14 nitrogen-doped crystals, each with its maximum atomic spin moment and gap between filled and empty levels. The numbers come from my HSEsol calculations in the unnamed plane-wave code. I relaxed all crystal structures with PBE before these calculations.

```
crystal     crystal structure                                                              defect  max. spin moment of an atom (μB)  gap between filled and empty levels (eV)
In2PO5                    P-1                                           N-doped, cell of 32 atoms                             0.072                                       1.2
LaHf2AgO6              Pmn2_1                                           N-doped, cell of 40 atoms                             0.485                                       1.8
SiO2                    I-42d                                           N-doped, cell of 24 atoms                             0.550                                       2.8
Mg4ZnO5                  R-3m                                           N-doped, cell of 40 atoms                             0.562                                       0.0
MgZn3O4                  I222  N-doped, −1.5% biaxial strain in the (100) plane, cell of 32 atoms                             0.575                                       1.4
TaNbO5                 P2_1/m                                           N-doped, cell of 28 atoms                             0.606                                       2.6
Sc2GaInO6                  Cm                                           N-doped, cell of 30 atoms                             0.616                                       2.6
Ta2O5                    Cmmm                                           N-doped, cell of 28 atoms                             0.634                                       2.1
TiO2                     Pnnm  N-doped, −1.5% biaxial strain in the (100) plane, cell of 48 atoms                             0.634                                       2.3
ZrHf3O8                    P1                                           N-doped, cell of 24 atoms                             0.650                                       2.6
Ba2SrHf3O9               Cmmm                                           N-doped, cell of 30 atoms                             0.659                                       2.3
SnSO                    P2_13                                           N-doped, cell of 48 atoms                             0.702                                       0.5
Sr2ZrHfO6                I4/m                                           N-doped, cell of 30 atoms                             0.715                                       0.0
Y2O3                     C2/m                                           N-doped, cell of 30 atoms                             0.737                                       1.9
```

I find no clear relation between the maximum atomic spin moment and the gap between filled and empty levels in this table.